## Point defects in crystals that contain carbon: calculated distance to the site's neighbours, substitution energy, change in volume per atom and density of states near the Fermi level

Here we give the distance to the site's neighbours, substitution energy, change in volume per atom and density of states near the Fermi level for 9 point defects in crystals that contain carbon. These are calculated values, obtained with r2SCAN in the unnamed plane-wave code.

```
crystal    crystal structure                      defect  mean distance to neighbours (Å)  substitution energy (eV)  change in volume (%)  DOS within 0.4 eV of the Fermi level (states/eV per atom)
Ge3C                     R3m  In-doped, cell of 48 atoms                           2.3602                     -1.07                 0.410                                                      0.086
Si5Ge5SnC                 Pm  Sb-doped, cell of 24 atoms                           2.6314                     -0.32                 3.263                                                      0.112
ZrHfC2                  R-3m   P-doped, cell of 28 atoms                           2.4849                      0.21                 2.967                                                      0.140
Si2GeC                  P3m1   P-doped, cell of 48 atoms                           2.3312                     -0.55                 2.623                                                      0.150
NbMo3C2N2               P3m1   B-doped, cell of 32 atoms                           2.2202                      0.32                 0.590                                                      0.294
Zr2InC              P6_3/mmc  Ga-doped, cell of 32 atoms                           3.2424                      0.13                -0.871                                                      0.303
Nb2Si3C5                P3m1   B-doped, cell of 40 atoms                           2.0845                      0.98                 0.557                                                      0.319
Ti2GaC              P6_3/mmc  Si-doped, cell of 32 atoms                           2.9228                     -0.15                -0.684                                                      0.342
Ti2InC              P6_3/mmc  Cd-doped, cell of 32 atoms                           3.0804                      0.61                -0.017                                                      0.370
```

The substitution energy ranges from -1.07 eV for In-doped Ge3C to 0.98 eV for B-doped Nb2Si3C5. Sorting the table by substitution energy shows the density of states near the Fermi level mostly increasing along with it. Compare B-doped NbMo3C2N2 and Si-doped Ti2GaC. The substitution energy of B-doped NbMo3C2N2 (0.32 eV) is higher than that of Si-doped Ti2GaC (-0.15 eV), but the density of states near the Fermi level of B-doped NbMo3C2N2 (0.294 states/eV per atom) is lower than that of Si-doped Ti2GaC (0.342 states/eV per atom). Averaged over the 3 crystals that contain germanium, the substitution energy is -0.65 eV. For the remaining crystals the mean is 0.35 eV.